**Reading a table of crystals of three elements: reflectance at 589 nm, band gap and mean nearest-neighbour distance**

We begin with a table of 7 crystals of three elements, giving the reflectance at 589 nm, band gap and mean nearest-neighbour distance of each as calculated with HSE06 in the program VASP 6.6.1.

```
crystal          structure  reflectance at 589 nm (%)  band gap (eV)  mean nearest-neighbour distance (Å)
Ge3PbTe4               R3m                      52.74            0.9                                2.850
MgAs2P2             P2_1/c                      30.86            0.8                                2.352
ZrGeO3    cubic perovskite                      20.04            2.5                                2.217
Sc3GaN4              P-43m                      16.75            3.3                                2.039
LiNbO3                P4mm                      10.98            3.5                                1.910
CaHF                 P-43m                       5.77            5.0                                2.362
TaTlF8                Amm2                       5.11            3.3                                1.991
```

Crystals with a higher reflectance at 589 nm tend, on the whole, to have a smaller band gap. Compare LiNbO3 with TaTlF8. The reflectance at 589 nm of LiNbO3 is higher (10.98 % against 5.11 %), while its band gap is larger (3.5 eV against 3.3 eV). No crystal in the table exceeds the reflectance at 589 nm of Ge3PbTe4, which is 52.74 %, and none falls below that of TaTlF8, which is 5.11 %.